Calculated mean nearest-neighbour distance, density and formation energy of crystals of space group I4/mmm that contain sulfur

Calculations with SevenNet-0 in SevenNet 0.13.0 provided the mean nearest-neighbour distance, density and formation energy for the 11 crystals of space group I4/mmm that contain sulfur in the following table. From the formula alone follows the mean atomic mass, so this column is not a calculated result.

```
crystal,mean atomic mass (u),mean nearest-neighbour distance (Å),density (g/cm³),formation energy (eV/atom)
Sc2SO2,30.8,2.27,3.60,-2.94
Sr2ZnCu2S2O2,51.5,2.33,5.34,-1.46
Gd2CuS4,72.3,2.47,5.81,-1.36
Mg4CuS5,32.1,2.54,3.10,-1.11
Zr2Pb3S7,85.7,2.63,5.62,-0.88
Na2HgS2,62.1,2.56,3.89,-0.77
Pb4SeS3,125.5,3.01,7.48,-0.55
Sn3SeS2,83.2,2.89,5.32,-0.41
TlCu2S2,79.1,2.55,6.78,-0.26
Ga2Cu2SeS3,55.2,2.48,5.38,-0.20
Ga3SbS4,57.4,2.76,4.46,-0.19
```

For density, the extremes are Pb4SeS3 with 7.48 g/cm³ and Mg4CuS5 with 3.10 g/cm³. Where the mean atomic mass is higher, the density is in most cases higher too.

One case against the tendency: Na2HgS2, with a higher mean atomic mass than Sr2ZnCu2S2O2 (62.1 u against 51.5 u), has a density of 3.89 g/cm³, which is lower than the 5.34 g/cm³ of Sr2ZnCu2S2O2. With a volume per atom of 26.5 Å³, against 16.0 Å³ for Sr2ZnCu2S2O2, Na2HgS2 ends up less dense even though its atoms weigh more. Split by whether they contain selenium, the crystals give mean values of density of 6.06 g/cm³ for the 3 that do and 4.83 g/cm³ for those that do not.